Crystals with the cubic Laves structure that contain platinum compared by elastic constant C12, Young's modulus and Debye temperature

Below are calculated values of elastic constant C12, Young's modulus and Debye temperature for 9 crystals with the cubic Laves structure that contain platinum. The calculations used PBEsol in VASP.

<table>
<tr><th>crystal</th><th>C12 (GPa)</th><th>Young's modulus (GPa)</th><th>elastic Debye temperature (K)</th></tr>
<tr><td>ScPt2</td><td>157.2</td><td>242.0</td><td>331.6</td></tr>
<tr><td>LiPt2</td><td>119.4</td><td>205.6</td><td>320.0</td></tr>
<tr><td>Cu2Pt</td><td>173.8</td><td>186.7</td><td>317.3</td></tr>
<tr><td>YPt2</td><td>141.1</td><td>227.1</td><td>310.0</td></tr>
<tr><td>NaPt2</td><td>103.6</td><td>195.8</td><td>309.6</td></tr>
<tr><td>CaPt2</td><td>117.6</td><td>176.8</td><td>288.0</td></tr>
<tr><td>LaPt2</td><td>128.6</td><td>189.8</td><td>271.4</td></tr>
<tr><td>SrPt2</td><td>105.3</td><td>155.7</td><td>258.8</td></tr>
<tr><td>BaPt2</td><td>96.9</td><td>130.9</td><td>227.0</td></tr>
</table>

- The Young's modulus and the Debye temperature tend to rise together. Some crystals do not follow this.
- NaPt2 and Cu2Pt do not fit the tendency. The Young's modulus is 195.8 GPa for NaPt2 and 186.7 GPa for Cu2Pt. The Debye temperature is 309.6 K for NaPt2 and 317.3 K for Cu2Pt, so the Debye temperature of NaPt2 is lower.
- The highest Debye temperature here is 331.6 K, for ScPt2. The lowest is 227.0 K, for BaPt2.
- In the series CaPt2 288.0 K, SrPt2 258.8 K, BaPt2 227.0 K, one element moves down its group of the periodic table. The Debye temperature falls at each step.